Computed ionisation energy, mean nearest-neighbour distance and minimum direct gap of selected films that contain oxygen

The following table summarises ionisation energy, mean nearest-neighbour distance and minimum direct gap for 9 films that contain oxygen. The values were computed in the unnamed code at the LDA level.

```
crystal        crystal structure    film  ionisation energy (eV)  mean nearest-neighbour distance (Å)  minimum direct gap (eV)
GeO2(0001)                P3_121   5.6 Å                     8.3                               1.6885                      2.2
TiO2(001)                 rutile   8.8 Å                     6.6                               1.7902                      2.5
GaCuO2(10-10)           P6_3/mmc   5.1 Å                     5.3                               1.8312                      1.5
CaMoO4(001)               I4_1/a   5.5 Å                     7.6                               1.8456                      3.7
HfO2(100)               P4_2/nmc  14.1 Å                     6.0                               2.0146                      3.8
ScInO3(0001)                 R-3  14.2 Å                     6.5                               2.0406                      3.0
CdO(10-10)              wurtzite   6.2 Å                     6.2                               2.0784                      0.6
LaYO3(11-20)               P-3m1   7.5 Å                     4.4                               2.2014                      2.8
BaBiClO2(100)               Cmcm   8.7 Å                     4.9                               2.3948                      1.7
```

Of the crystals listed, BaBiClO2(100) has the largest mean nearest-neighbour distance, at 2.3948 Å, and GeO2(0001) the smallest, at 1.6885 Å. Crystals with a larger mean nearest-neighbour distance tend to have a lower ionisation energy, though not without exceptions.

One departure from this is found for ScInO3(0001) compared with GaCuO2(10-10). The mean nearest-neighbour distance is larger for ScInO3(0001) (2.0406 Å against 1.8312 Å), but the ionisation energy is higher (6.5 eV against 5.3 eV). GaCuO2(10-10) and CaMoO4(001) have nearly the same mean nearest-neighbour distance (1.8312 Å and 1.8456 Å) but clearly different values of the ionisation energy (5.3 eV and 7.6 eV).